## Crystals of two elements: volume per atom, maximum zone-centre phonon frequency without LO shift and density

The table below lists volume per atom, maximum zone-centre phonon frequency without LO shift and density for 10 crystals of two elements. All values were calculated with r2SCAN in GPAW 26.7.0.

| crystal | structure | volume per atom (Å³) | max. phonon at Γ, no LO shift (cm⁻¹) | density (g/cm³) |
|---|---|---|---|---|
| Be2Si | antifluorite | 12.3 | 457.0 | 2.1 |
| LiGa3 | Cu3Au type | 16.2 | 319.1 | 5.6 |
| ZrGa3 | Cu3Au type | 17.0 | 228.2 | 7.3 |
| LiMg | CsCl type | 20.3 | 334.2 | 1.3 |
| ScAs | rock salt | 20.5 | 231.9 | 4.8 |
| SiGe | P3m1 | 21.5 | 417.4 | 3.9 |
| ZrHf | WC type | 22.9 | 120.6 | 9.8 |
| YSe | rock salt | 23.8 | 206.9 | 5.9 |
| GaSb | wurtzite | 28.7 | 227.3 | 5.5 |
| HgTe | P6_3mc | 35.6 | 134.2 | 7.7 |

Crystals with a larger volume per atom mostly have a lower maximum zone-centre phonon frequency without LO shift. It is a tendency, not a strict rule. Compare SiGe with ZrGa3. SiGe has the larger volume per atom of the two, 21.5 Å³ against 17.0 Å³. Its maximum zone-centre phonon frequency without LO shift is still higher, 417.4 cm⁻¹ against 228.2 cm⁻¹. The largest volume per atom belongs to HgTe, with 35.6 Å³. The smallest belongs to Be2Si, with 12.3 Å³.